We calculated the minimum direct gap and elastic constant C11 of 14 crystals that contain oxygen with optB88-vdW, using CP2K 2026.2, and collected the results in the table below.

| crystal | minimum direct gap (eV) | C11 (GPa) |
|---|---|---|
| CaTiO3 (cubic perovskite) | 2.34 | 349 |
| WO3 (P4/nmm) | 0.57 | 341 |
| SrTiO3 (cubic perovskite) | 2.18 | 329 |
| HfPbO3 (cubic perovskite) | 2.53 | 325 |
| BaTiO3 (cubic perovskite) | 1.86 | 295 |
| MgSnO3 (cubic perovskite) | 1.75 | 276 |
| HfO2 (rutile) | 4.01 | 274 |
| Ba2HfO4 (I4/mmm) | 3.74 | 229 |
| Ba2ZrO4 (I4/mmm) | 3.28 | 221 |
| ScAgO2 (R-3m) | 3.01 | 208 |
| Ba2TiO4 (I4/mmm) | 1.97 | 201 |
| InAgO2 (R-3m) | 0.88 | 161 |
| LaAgO2 (R-3m) | 3.25 | 143 |
| AgBiO2 (R-3m) | 2.04 | 111 |

The elastic constant C11 is highest for CaTiO3 (349 GPa) and lowest for AgBiO2 (111 GPa). For this set of crystals, knowing the minimum direct gap tells us little about the elastic constant C11.